The table lists distance to the site's neighbours, maximum gap near the Fermi level and change in volume per atom for 13 tin-doped crystals. All values were calculated with PBE in the unnamed plane-wave code.

| crystal | crystal structure | defect | mean distance to neighbours (Å) | max. gap near the Fermi level (eV) | change in volume (%) |
|---|---|---|---|---|---|
| AlInP2 | P3m1 | Sn-doped, cell of 32 atoms | 2.62 | 0.386 | 1.950 |
| AlGaAsP | I2_12_12_1 | Sn-doped, cell of 32 atoms | 2.63 | 0.698 | 1.665 |
| AlIn5As2P4 | Cm | Sn-doped, cell of 36 atoms | 2.65 | 0.294 | 0.926 |
| ScAlIn2N4 | P2/m | Sn-doped, −1% biaxial strain in the (001) plane, cell of 32 atoms | 2.23 | 0.888 | 0.663 |
| AlGaB4N6 | Cm | Sn-doped, cell of 72 atoms | 2.02 | 2.678 | 1.864 |
| YAlGaN3 | Cm | Sn-doped, cell of 36 atoms | 2.08 | 2.336 | 2.427 |
| ScAlN2 | P-3m1 | Sn-doped, cell of 48 atoms | 2.21 | 0.517 | 0.303 |
| AlGa2As3 | Imm2 | Sn-doped, cell of 30 atoms | 2.68 | 0.462 | 2.688 |
| Al2GaP3 | Cm | Sn-doped, cell of 24 atoms | 2.57 | 1.120 | 2.411 |
| Mg2SiO4 | spinel | Sn-doped, cell of 56 atoms | 1.97 | 3.752 | 2.594 |
| InAlN2 | I-42d | Sn-doped, cell of 32 atoms | 2.15 | 1.176 | 0.683 |
| Sc4In3N7 | C2/m | Sn-doped, cell of 28 atoms | 2.26 | 1.387 | -0.187 |
| TiCoO3 | R-3 | Sn-doped, cell of 40 atoms | 2.09 | 0.312 | 1.756 |

Sn-doped Mg2SiO4 has the largest maximum gap near the Fermi level in the table, at 3.752 eV. Sn-doped AlIn5As2P4 has the smallest maximum gap near the Fermi level, at 0.294 eV. There is a tendency here. Crystals with a larger maximum gap near the Fermi level mostly show a smaller distance to the site's neighbours.

Take Sn-doped Al2GaP3 and Sn-doped TiCoO3. Sn-doped Al2GaP3 has the larger maximum gap near the Fermi level, 1.120 eV against 0.312 eV. But its distance to the site's neighbours is larger, 2.57 Å against 2.09 Å. Of the crystals listed, 3 contain arsenic. On average their maximum gap near the Fermi level is 0.485 eV, against 1.455 eV for the rest.